# On the surface energy and mean nearest-neighbour distance of films with (11-20) faces

Listed below are the surface energy and mean nearest-neighbour distance of 10 films with (11-20) faces, each of them calculated at the SevenNet-0 level with SevenNet.

| crystal | crystal structure | film | surface energy (J/m²) | mean nearest-neighbour distance (Å) |
|---|---|---|---|---|
| MgCd3Te2Se2(11-20) | P3m1 | 4.5 Å | 0.17 | 2.65 |
| ZrNbCN(11-20) | R3m | 9.6 Å | 2.08 | 2.16 |
| AlP(11-20) | wurtzite | 11.6 Å | 0.78 | 2.35 |
| HgSnCO(11-20) | R3m | 14.5 Å | 0.61 | 2.10 |
| MoN(11-20) | WC type | 4.3 Å | 1.56 | 2.08 |
| Bi(11-20) | R-3m | 13.7 Å | 0.22 | 3.08 |
| SrCaTeS(11-20) | R3m | 11.0 Å | 0.58 | 2.91 |
| NiSe(11-20) | R3m | 19.7 Å | 0.27 | 2.36 |
| InSb(11-20) | wurtzite | 11.7 Å | 0.29 | 2.85 |
| GaInP2(11-20) | R-3m | 5.6 Å | 0.65 | 2.53 |

The mean nearest-neighbour distance and the surface energy tend to run in opposite directions here: a larger mean nearest-neighbour distance usually goes together with a lower surface energy. An exception can be seen in AlP(11-20) compared with HgSnCO(11-20), since AlP(11-20) has a larger mean nearest-neighbour distance (2.35 Å as opposed to 2.10 Å) but a higher surface energy (0.78 J/m² as opposed to 0.61 J/m²).